Calculated outward shift of the neighbours and maximum shift of a host atom for germanium vacancies in crystals that contain tin

The table lists outward shift of the neighbours and maximum shift of a host atom for 16 germanium vacancies in crystals that contain tin. All values were calculated with GFN1-xTB in tblite.

```
crystal    crystal structure                                                defect  mean outward shift of neighbours (Å)  max. shift of a host atom (Å)
Si3Ge2Sn                Imm2  Ge vacancy (next to 2 Ge and 2 Si), cell of 29 atoms                                 -0.64                          2.288
Si5Ge6Sn                P3m1            Ge vacancy (site 4 of 6), cell of 35 atoms                                 -0.63                          2.140
Ge5Sn3                   R3m            Ge vacancy (site 4 of 5), cell of 31 atoms                                 -0.54                          2.105
Ge5Sn                   P2/m            Ge vacancy (site 1 of 5), cell of 23 atoms                                 -0.52                          2.072
Si7Ge7Sn2                 C2            Ge vacancy (site 4 of 4), cell of 31 atoms                                 -0.51                          1.652
SiGe5Sn2                 R3m            Ge vacancy (site 1 of 5), cell of 31 atoms                                 -0.49                          1.539
Si5Ge7Sn2               Imm2            Ge vacancy (site 2 of 4), cell of 27 atoms                                 -0.45                          1.487
Si6GeSn                  R3m                          Ge vacancy, cell of 31 atoms                                 -0.46                          1.359
Si4GeSn3                  P2                          Ge vacancy, cell of 31 atoms                                 -0.53                          1.046
Si2Ge5Sn                P3m1            Ge vacancy (site 2 of 5), cell of 31 atoms                                  0.58                          0.902
Si8Ge3Sn                P3m1            Ge vacancy (site 3 of 3), cell of 35 atoms                                 -0.37                          0.692
Si4Ge3Sn3                R3m  Ge vacancy (next to 1 Ge and 3 Sn), cell of 29 atoms                                 -0.57                          0.688
Si6Ge9Sn                P3m1            Ge vacancy (site 8 of 9), cell of 47 atoms                                 -0.11                          0.471
Ge7Sn                 Pmn2_1            Ge vacancy (site 6 of 7), cell of 31 atoms                                 -0.07                          0.206
Si2Ge3Sn               I-4m2           Ge vacancy (next to 4 Si), cell of 53 atoms                                 -0.17                          0.194
Si4Ge3Sn                P3m1           Ge vacancy (next to 4 Ge), cell of 31 atoms                                 -0.13                          0.143
```

As a rule, a larger maximum shift of a host atom goes with a smaller outward shift of the neighbours. Some crystals may not follow it. Not every crystal fits. The Ge vacancy in SiGe5Sn2 has a larger maximum shift of a host atom than the Ge vacancy in Si4Ge3Sn3 (1.539 Å against 0.688 Å), but a larger outward shift of the neighbours (-0.49 Å against -0.57 Å). Look also at the Ge vacancy in Si2Ge5Sn and the Ge vacancy in Si2Ge3Sn. With 0.902 Å, the Ge vacancy in Si2Ge5Sn has the larger maximum shift of a host atom of the two, while the Ge vacancy in Si2Ge3Sn has 0.194 Å. In outward shift of the neighbours, though, the Ge vacancy in Si2Ge5Sn comes out larger, with 0.58 Å against -0.17 Å for the Ge vacancy in Si2Ge3Sn. Outward shift of the neighbours spans from -0.64 Å for the Ge vacancy in Si3Ge2Sn to 0.58 Å for the Ge vacancy in Si2Ge5Sn. So the Ge vacancy in Si2Ge5Sn has the largest outward shift of the neighbours and the Ge vacancy in Si3Ge2Sn the smallest outward shift of the neighbours.